# Calculated elastic constant C12 and Young's modulus for crystals of space group Fd-3m

The table below lists the elastic constant C12 and Young's modulus of 6 crystals of space group Fd-3m, calculated with LDA in SIESTA.

| crystal | C12 (GPa) | Young's modulus (GPa) |
|---|---|---|
| SnS2 | 30 | 71 |
| LiGa | 41 | 88 |
| CsAlO2 | 92 | 126 |
| RbAlO2 | 94 | 111 |
| KAlO2 | 95 | 93 |
| Co3N4 | 288 | 204 |

The elastic constant C12 ranges from 30 GPa for SnS2 to 288 GPa for Co3N4. On the whole, the Young's modulus follows the elastic constant C12. Where the elastic constant C12 is higher, the Young's modulus is usually higher too. Compare KAlO2 with CsAlO2. The former has the higher elastic constant C12, 95 GPa against 92 GPa, but its Young's modulus is lower, 93 GPa against 126 GPa.